Here are the formation energy, mean nearest-neighbour distance and maximum zone-centre phonon frequency without LO shift for 16 crystals that contain thallium. All values were calculated with r2SCAN, using VASP 6.6.1.

| crystal | formation energy (eV/atom) | mean nearest-neighbour distance (Å) | max. phonon at Γ, no LO shift (cm⁻¹) |
|---|---|---|---|
| SrTl (CsCl type) | -0.5148 | 3.5258 | 90.66 |
| TlBi2 (P6/mmm) | 0.0305 | 3.3378 | 67.61 |
| KTlCl2 (P-3m1) | -1.6682 | 3.1628 | 159.69 |
| MgTl (CsCl type) | -0.0342 | 3.1456 | 149.67 |
| YTlAu2 (Heusler) | -0.6223 | 3.0503 | 123.07 |
| TlAgTe (Pnma) | -0.2639 | 2.9975 | 127.33 |
| ScTlSe2 (R-3m) | -1.4630 | 2.8725 | 265.43 |
| TlAgSe (Pnma) | -0.3122 | 2.8628 | 154.88 |
| GaTlSb2 (P-4m2) | -0.0485 | 2.7361 | 207.60 |
| TlAgSe2 (I-42d) | -0.2500 | 2.6538 | 174.67 |
| GaTlSe2 (I4/mcm) | -0.6807 | 2.6374 | 272.61 |
| AlTlAsP (P3m1) | -0.2255 | 2.4937 | 371.48 |
| TlSiP (R3m) | 0.1590 | 2.4408 | 466.31 |
| TlCu2BSe4 (I-4) | -0.2126 | 2.2520 | 511.95 |
| AlTlPN (Pmc2_1) | -0.2940 | 2.1168 | 752.54 |
| KTl2AsO4 (I-42m) | -1.3599 | 2.0941 | 782.78 |

The maximum zone-centre phonon frequency without LO shift and the mean nearest-neighbour distance mostly move in opposite directions here: when the maximum zone-centre phonon frequency without LO shift is higher, the mean nearest-neighbour distance tends to be smaller. Compare KTlCl2 and TlAgTe: the maximum zone-centre phonon frequency without LO shift is higher for KTlCl2 (159.69 cm⁻¹, against 127.33 cm⁻¹), but the mean nearest-neighbour distance is larger (3.1628 Å, against 2.9975 Å).